The table covers 7 crystals of the CsCl type. Its columns give the maximum zone-centre phonon frequency without LO shift, lattice parameter a and longitudinal speed of sound, as calculated with SevenNet-l3i5 in SevenNet.

\begin{tabular}{lrrr}
\hline
crystal & max. phonon at Γ, no LO shift (cm⁻¹) & a (Å) & longitudinal speed of sound (km/s) \\
\hline
TiCu & 167.4 & 3.08 & 5.240 \\
NiB & 67.4 & 2.48 & 7.213 \\
TaNb & 165.6 & 3.32 & 4.002 \\
SrMg & 146.5 & 4.19 & 3.761 \\
HfCu & 131.5 & 3.24 & 3.889 \\
MgAu & 190.3 & 3.31 & 3.090 \\
ScRu & 174.4 & 3.21 & 5.196 \\
\hline
\end{tabular}

Among these crystals, the longitudinal speed of sound is highest for NiB and lowest for MgAu. The values are 7.213 km/s and 3.090 km/s. The lattice parameter a and the longitudinal speed of sound tend to move in opposite directions. A larger lattice parameter a usually goes with a lower longitudinal speed of sound. Compare TaNb and HfCu. The lattice parameter a is 3.32 Å for TaNb and 3.24 Å for HfCu. The longitudinal speed of sound is 4.002 km/s for TaNb and 3.889 km/s for HfCu. So TaNb has the larger lattice parameter a but the higher longitudinal speed of sound.